The table below lists the minimum direct gaps of 14 crystals of two elements, calculated with B3LYP in PySCF 2.15.1. All calculations start from structures that had already been relaxed with PBEsol. The mean atomic mass needs no calculation, since the formula alone fixes it.

\begin{tabular}{lrrr}
\hline
crystal & structure & minimum direct gap (eV) & mean atomic mass (u) \\
\hline
CaC2 & I4/mmm & 4.3 & 21.4 \\
TiO2 & P4\_2/mnm & 3.6 & 26.6 \\
KCl & rock salt & 6.9 & 37.3 \\
ZrO2 & P4\_2/mnm & 5.5 & 41.1 \\
CuCl & wurtzite & 2.1 & 49.5 \\
CuCl & zinc blende & 2.3 & 49.5 \\
SnO2 & P4\_2/mnm & 2.9 & 50.2 \\
KBr & CsCl type & 6.0 & 59.5 \\
SrS & rock salt & 4.8 & 59.8 \\
HfO2 & P4\_2/mnm & 5.9 & 70.2 \\
RbBr & rock salt & 5.9 & 82.7 \\
RbI & rock salt & 5.3 & 106.2 \\
TlBr & CsCl type & 2.8 & 142.1 \\
PbSe & rock salt & 1.1 & 143.1 \\
\hline
\end{tabular}

The mean atomic mass and the minimum direct gap vary largely independently of each other across the table. In the series TiO2 3.6 eV, ZrO2 5.5 eV, HfO2 5.9 eV, only one element changes, moving down its group, and the minimum direct gap goes up at every step.